### Sheets that contain selenium: density of states near the Fermi level and layer spacing

Using VASP with r2SCAN+D3(BJ), we calculated the density of states near the Fermi level and layer spacing of 17 sheets that contain selenium. Here are the numbers.

| crystal | form | DOS within 0.2 eV of the Fermi level (states/eV per atom) | layer spacing (Å) |
|---|---|---|---|
| CuSe | 3 layers | 0.7 | 5.4013 |
| TiSeS | 3 layers | 0.2 | 5.9154 |
| NbSnSe4 | 2 layers | 0.4 | 6.0550 |
| NbW3SeS7 | 2 layers | 0.3 | 6.1418 |
| TiSe2 | turned 180°, Se over a deeper Se | 0.3 | 6.1815 |
| VSe2 | 5 layers | 0.8 | 6.1890 |
| ReMoSeS3 | 2 layers | 0.5 | 6.2534 |
| TaMoSe2S2 | 3 layers | 0.5 | 6.2888 |
| TaSe2 | 4 layers | 0.6 | 6.3144 |
| NbSe2 | 4 layers | 0.9 | 6.3660 |
| HfWSe4 | 2 layers | 0.5 | 6.4625 |
| NbRhTe2Se2 | 2 layers | 0.1 | 6.4988 |
| GeTeSe | 4 layers | 0.5 | 6.5529 |
| HfSnTe2Se2 | 2 layers | 0.2 | 6.6600 |
| NbTeSe | turned 180°, Se over Nb | 1.0 | 6.7641 |
| Zn3SiSe | 3 layers | 0.2 | 6.9601 |
| CdSnTeSe | 4 layers | 0.1 | 8.1705 |

The layer spacing is largest for CdSnTeSe (8.1705 Å) and smallest for CuSe (5.4013 Å). In this table there is no clear relation between the layer spacing and the density of states near the Fermi level. On average, the layer spacing is 6.9293 Å for the 5 crystals that contain tellurium and 6.2108 Å for all others. The layer spacing barely differs between NbW3SeS7 (6.1418 Å) and VSe2 (6.1890 Å), yet the density of states near the Fermi level is 0.3 states/eV per atom for the first and 0.8 states/eV per atom for the second.